The table below lists distance to the site's neighbours and change in volume per atom for 7 point defects in crystals that contain tin. All values were calculated at the SevenNet-l3i5+D3(BJ) level with SevenNet.

| crystal | crystal structure | defect | mean distance to neighbours (Å) | change in volume (%) |
|---|---|---|---|---|
| CsRbSnI6 | F-43m | 16.7% Te | 2.93 | -5.313 |
| Sn2Sb2Te5 | Cm | Se-doped, cell of 36 atoms | 2.99 | -0.637 |
| HfSnSeS3 | P3m1 | Zr-doped, cell of 24 atoms | 2.62 | 0.137 |
| Si3GeSn4 | Pmm2 | 8.33% As | 2.58 | 0.742 |
| Si3Ge2SnN8 | C2 | Ga-doped, cell of 28 atoms | 1.92 | 2.277 |
| Si3SnO8 | Cmmm | 12.5% N | 1.86 | 2.375 |
| SiSn3O8 | Cmmm | F-doped, cell of 24 atoms | 2.18 | 3.385 |

In general, the distance to the site's neighbours is smaller where the change in volume per atom is larger. The relation is a tendency, not a rule. A counterexample is Se-doped Sn2Sb2Te5 against CsRbSnI6 with 16.7% Te: its change in volume per atom is larger (-0.637 % against -5.313 %), but its distance to the site's neighbours of 2.99 Å is larger than the 2.93 Å of CsRbSnI6 with 16.7% Te.